Point defects in crystals that contain titanium: change in volume per atom and distance to the site's neighbours

This table covers 6 point defects in crystals that contain titanium. For each, it gives the change in volume per atom and distance to the site's neighbours. We calculated them with optB86b-vdW in VASP.

```
crystal  crystal structure                      defect  change in volume (%)  mean distance to neighbours (Å)
TiMoS4               P-6m2                      25% Nb                   0.5                           2.4498
TiSe                  Pnma                      25% Sn                  13.0                           3.0139
TiWGe2                Pmm2                      25% Ga                  −0.5                           2.8237
SrTiO3                Imma                     16.7% F                   2.6                           2.1394
ZrTi3N4               Cmmm                       25% O                   1.2                           2.2630
TiB2                P6/mmm  Sc-doped, cell of 24 atoms                   1.9                           2.4139
```

The distance to the site's neighbours ranges from 2.1394 Å for SrTiO3 with 16.7% F to 3.0139 Å for TiSe with 25% Sn. There is no clear trend between the distance to the site's neighbours and the change in volume per atom among these crystals.